**Calculated change in volume per atom and distance to the site's neighbours of point defects in crystals that contain aluminium**

The table below lists the change in volume per atom and distance to the site's neighbours of 16 point defects in crystals that contain aluminium. All values were calculated with MACE-MPA-0 in MACE 0.3.16.

```
crystal     crystal structure                      defect  change in volume (%)  mean distance to neighbours (Å)
LaAlO3                   R-3c   H-doped, cell of 40 atoms                 -0.64                            1.984
Al2GaInN4                  Pm                     12.5% C                  1.06                            1.990
AlGa2P3                  C2/m                     8.33% C                 -3.76                            2.015
Al4GaN5                   R3m                        5% O                  1.00                            2.037
AlIn2N3                  P3m1  Ga-doped, cell of 36 atoms                  0.55                            2.067
Ti4AlN3              P6_3/mmc                     4.17% C                  0.20                            2.120
Al2GaIn2N5                R3m  Pb-doped, cell of 30 atoms                  1.31                            2.201
Al3GaIn2N6                 Cm                    11.1% Hg                  2.56                            2.276
AlP                  wurtzite  Zn-doped, cell of 36 atoms                  0.48                            2.392
Al5Ga3As8                P3m1  Ge-doped, cell of 48 atoms                 -0.35                            2.485
AlGaIn2As4                R3m                      25% Ge                 -1.27                            2.573
Al3Ga3AsP5                 P1  Pb-doped, cell of 36 atoms                  2.04                            2.655
AlGaSbP                   R3m  Pb-doped, cell of 28 atoms                  1.49                            2.800
Al7Cd                    P2/m                    7.14% Zn                 -0.16                            2.879
Ti2AlN               P6_3/mmc                    12.5% Si                 -0.77                            2.882
Al4CuAu                  Cmme                    3.12% Cd                  0.78                            3.037
```

Of all entries, Al3GaIn2N6 with 11.1% Hg has the largest change in volume per atom (2.56 %) and AlGa2P3 with 8.33% C has the smallest change in volume per atom (-3.76 %). There is no clear trend linking the distance to the site's neighbours to the change in volume per atom in this set. AlGa2P3 with 8.33% C and Al4GaN5 with 5% O have nearly the same distance to the site's neighbours (2.015 Å and 2.037 Å), but their changes in volume per atom differ clearly: -3.76 % against 1.00 %.